Listed below are the density, mean nearest-neighbour distance and minimum direct gap of 10 crystals of four elements, as calculated with r2SCAN+SOC in the unnamed plane-wave code. The column for mean atomic mass comes straight from the formula of each crystal, not from the calculations.

```
crystal     structure  density (g/cm³)  mean atomic mass (u)  mean nearest-neighbour distance (Å)  minimum direct gap (eV)
Mg2GaAgTe4      I-42m            4.737                    92                               2.6997                     1.53
Cu2ZnSnS4       I-42m            4.605                    55                               2.3202                     0.32
Be4CdSe4S        Imm2            4.431                    50                               2.2527                     2.83
Be4HgSe4S        Imm2            5.207                    58                               2.2512                     2.02
Ba2ZrSnO6       Fm-3m            6.669                    58                               2.2482                     4.84
ZrZnSeC          P3m1            5.233                    62                               2.1841                     0.92
Ba2CaTeO6       Fm-3m            6.012                    54                               2.1741                     4.17
K2TaNbO6       P4/mmm            5.845                    45                               2.1602                     2.40
SrTaNO2          C2/m            7.928                    63                               2.1310                     1.39
Li2NbBiO6        P4/m            5.688                    41                               2.0702                     0.65
```

The largest mean nearest-neighbour distance in the table belongs to Mg2GaAgTe4, at 2.6997 Å, and the smallest to Li2NbBiO6, at 2.0702 Å. Sorting by mean nearest-neighbour distance brings out a trend: the density is mostly lower where the mean nearest-neighbour distance is larger, even if not in every case. Not every pair follows this. Ba2ZrSnO6 has a larger mean nearest-neighbour distance than Li2NbBiO6, 2.2482 Å against 2.0702 Å, yet its density is higher: 6.669 g/cm³ against 5.688 g/cm³. Be4CdSe4S and Ba2ZrSnO6 have nearly the same mean nearest-neighbour distance (2.2527 Å and 2.2482 Å) but clearly different density: 4.431 g/cm³ against 6.669 g/cm³.